Computed data for germanium vacancies: maximum shift of a host atom, outward shift of the neighbours and defect formation energy

For 11 germanium vacancies, the table gives the maximum shift of a host atom, outward shift of the neighbours and defect formation energy as calculated with PET-OMat-S in UPET 0.3.1.

| crystal | crystal structure | defect | max. shift of a host atom (Å) | mean outward shift of neighbours (Å) | defect formation energy (eV) |
|---|---|---|---|---|---|
| Ti10Si3Ge3 | P-62m | Ge vacancy, cell of 31 atoms | 0.07 | -0.03 | 3.6 |
| WMo3Si4Ge4 | P4mm | Ge vacancy (next to 5 Ge, 4 Mo and 1 W), cell of 23 atoms | 0.17 | -0.04 | 1.3 |
| NiPdGe | P4/nmm | Ge vacancy, cell of 23 atoms | 0.07 | -0.04 | 2.4 |
| TiVSi2Ge2 | F222 | Ge vacancy, cell of 35 atoms | 0.22 | -0.06 | 1.2 |
| Ti6Ni16Ge7 | Fm-3m | Ge vacancy (site 2 of 2), cell of 28 atoms | 0.11 | -0.11 | 2.3 |
| Si3Ge | Cm | Ge vacancy (site 3 of 3), cell of 23 atoms | 0.23 | -0.13 | 3.5 |
| Si5Ge7 | P3m1 | Ge vacancy (site 4 of 7), cell of 47 atoms | 0.17 | -0.16 | 2.6 |
| SiGe9 | R3m | Ge vacancy (site 1 of 9), cell of 29 atoms | 0.37 | -0.30 | 2.4 |
| Ge7C | P3m1 | Ge vacancy (site 7 of 7), cell of 31 atoms | 0.36 | -0.33 | 2.2 |
| Si3Ge4Sn | R3m | Ge vacancy (site 3 of 4), cell of 31 atoms | 2.19 | -0.55 | 1.3 |
| Si3Ge7 | R3m | Ge vacancy (site 1 of 7), cell of 39 atoms | 2.08 | -0.62 | 2.6 |

Where the outward shift of the neighbours is larger, the maximum shift of a host atom is mostly smaller. Compared with the Ge vacancy in Ti6Ni16Ge7, the Ge vacancy in WMo3Si4Ge4 has the larger outward shift of the neighbours (-0.04 Å against -0.11 Å), yet its maximum shift of a host atom is larger, at 0.17 Å against 0.11 Å.